The following table holds results for 14 crystals of space group Cc, namely their mean nearest-neighbour distance and lattice parameter c. These were computed with SevenNet-l3i5+D3(BJ) in SevenNet.

| crystal | mean nearest-neighbour distance (Å) | c (Å) |
|---|---|---|
| Si5GeN8 | 1.738 | 5.68 |
| Mg2SiGeO6 | 1.749 | 5.41 |
| Si2GeN4 | 1.752 | 5.69 |
| ZrSi2N4 | 1.763 | 5.71 |
| Si2CSO | 1.793 | 5.55 |
| Mg2TiGeO6 | 1.824 | 5.58 |
| Mg2GeSnO6 | 1.879 | 5.58 |
| CdPdO3 | 2.001 | 5.54 |
| GaIn2N3 | 2.032 | 5.91 |
| GaB2Sb3 | 2.334 | 6.65 |
| AlInAsP | 2.437 | 7.06 |
| WMoSe4 | 2.534 | 5.70 |
| Al2GaSb3 | 2.642 | 7.50 |
| GaIn2Sb3 | 2.709 | 7.84 |

Looking at the lattice parameter c column, GaIn2Sb3 comes out on top with 7.84 Å and Mg2SiGeO6 at the bottom with 5.41 Å. The lattice parameter c mostly follows the mean nearest-neighbour distance, so that a larger mean nearest-neighbour distance tends to come with a larger lattice parameter c. One exception is CdPdO3 compared with Si2GeN4: its mean nearest-neighbour distance is larger, 2.001 Å against 1.752 Å, but its lattice parameter c of 5.54 Å is smaller than the 5.69 Å of Si2GeN4. The comparison of Si2CSO with Si5GeN8 gives a further exception. Although Si2CSO reaches a larger mean nearest-neighbour distance of 1.793 Å, compared with 1.738 Å for Si5GeN8, its lattice parameter c (5.55 Å) is smaller than that of Si5GeN8 (5.68 Å).